For this exercise we computed the band gap and lattice parameter a of 11 crystals of space group P-43m that contain sulfur with AM05, using SIESTA, and collected the results in the following table.

| crystal | band gap (eV) | a (Å) |
|---|---|---|
| Tl4MoS4 | 0.00 | 6.3366 |
| Hg4SeS3 | 0.00 | 6.0147 |
| HgPb3S4 | 0.21 | 6.4157 |
| Rb4MoS4 | 0.24 | 6.7242 |
| Cs4MoS4 | 0.28 | 6.9972 |
| Hg3PbS4 | 0.87 | 6.0342 |
| ZnCd3S4 | 1.46 | 5.7431 |
| Zn4Se3S | 1.57 | 5.6244 |
| NbCu3S4 | 1.72 | 5.4746 |
| Zn3CdS4 | 1.95 | 5.5199 |
| Zn4SeS3 | 2.02 | 5.4781 |

As for the lattice parameter a, the two ends of the range are marked by Cs4MoS4 with 6.9972 Å and by NbCu3S4 with 5.4746 Å. There is a general tendency in the table for the lattice parameter a to decrease as the band gap increases.

Contrary to this tendency, Cs4MoS4 has a larger band gap than Hg4SeS3 (0.28 eV against 0.00 eV), while its lattice parameter a is larger (6.9972 Å against 6.0147 Å). For the 3 crystals in the table that contain molybdenum, the lattice parameter a averages 6.6860 Å. The other crystals have a mean lattice parameter a of 5.7881 Å.

The band gaps from AM05 are usually smaller than measured band gaps.